For 14 crystals that contain platinum, the density, mean nearest-neighbour distance and formation energy were computed at the MACE-MPA-0 level with MACE 0.3.16. The results are collected in the table.

```
crystal         structure  density (g/cm³)  mean nearest-neighbour distance (Å)  formation energy (eV/atom)
MgPt3O6              Cmmm             10.1                               2.0345                       -1.11
TiPtSi               Pnma             10.0                               2.4930                       -1.02
Ti2NiPtSi2         P2_1/m              7.9                               2.4227                       -0.93
Co3Cu2Pt3             R3m             13.8                               2.5643                        0.00
Al4Pt                Ccce              5.6                               2.5403                       -0.39
PdPt3Te5Se3            R3              9.4                               2.6670                       -0.30
Co2NiPtGe4             Pm              9.7                               2.3852                       -0.31
ZnPt3          Cu3Au type             17.8                               2.7768                       -0.33
Ni3Au2Pd2Pt          Fmm2             13.9                               2.6489                        0.09
Pd3Pt3Si2            Pmmm             13.6                               2.7340                       -0.38
LiPt7               Fm-3m             18.9                               2.7745                       -0.25
AlPtRu               Cmcm             12.5                               2.6322                       -0.48
MnFe2CoNi2Pt2        C2/m             11.7                               2.6227                       -0.12
Al3Cu3AgPt5          P2/m             13.1                               2.6391                       -0.60
```

The density ranges from 5.6 g/cm³ for Al4Pt to 18.9 g/cm³ for LiPt7. The mean nearest-neighbour distance is mostly larger where the density is higher.

This tendency is not followed by Co3Cu2Pt3 and PdPt3Te5Se3. Although Co3Cu2Pt3 has the higher density (13.8 g/cm³ against 9.4 g/cm³), its mean nearest-neighbour distance is smaller (2.5643 Å against 2.6670 Å). The mean nearest-neighbour distance is 2.0345 Å for MgPt3O6 and 2.4930 Å for TiPtSi, a clear difference, even though the density is almost the same (10.1 g/cm³ and 10.0 g/cm³).

Some of these crystals exist only on paper, and calculations of this kind do not show whether all of them can be made.